We ran PBE+U in VASP 6.6.1 on 10 crystals that contain iron. What came out is the formation energy and band gap on the k-point mesh you see in the table. Zero stands for any gap under 0.1 eV. The mean atomic mass isn't a calculated result. It follows straight from the formula.

| crystal | mean atomic mass (u) | formation energy (eV/atom) | gap on the k-point mesh (eV) |
|---|---|---|---|
| GdTmFe2Ni8 (Pmm2) | 75.62 | -0.245 | 0.0 |
| SmGdFe4Co13 (R3m) | 68.27 | -0.084 | 0.0 |
| Ta2Zn2Fe2O9 (C2) | 49.89 | -2.437 | 2.3 |
| Fe2RhO4 (spinel) | 39.80 | -1.237 | 0.3 |
| CsMnFeO4 (Cm) | 43.96 | -1.695 | 0.8 |
| FeRh3O6 (Cmmm) | 46.06 | -1.257 | 0.0 |
| Rb2Li3FeO4 (Ibam) | 31.16 | -1.875 | 2.8 |
| K2MnFeF6 (P2_1/m) | 30.30 | -2.924 | 3.4 |
| EuAl8Fe4 (I4/mmm) | 45.48 | -0.332 | 0.0 |
| Eu2Al2Fe15C3 (R-3m) | 55.98 | -0.031 | 0.0 |

Now compare the formation energy with the band gap on the k-point mesh. A higher formation energy mostly comes with a smaller band gap on the k-point mesh. Here's an exception. The formation energy of Fe2RhO4, -1.237 eV/atom, is higher than the -1.257 eV/atom of FeRh3O6. Even so, the band gap on the k-point mesh of Fe2RhO4 is larger: 0.3 eV, where FeRh3O6 has 0.0 eV.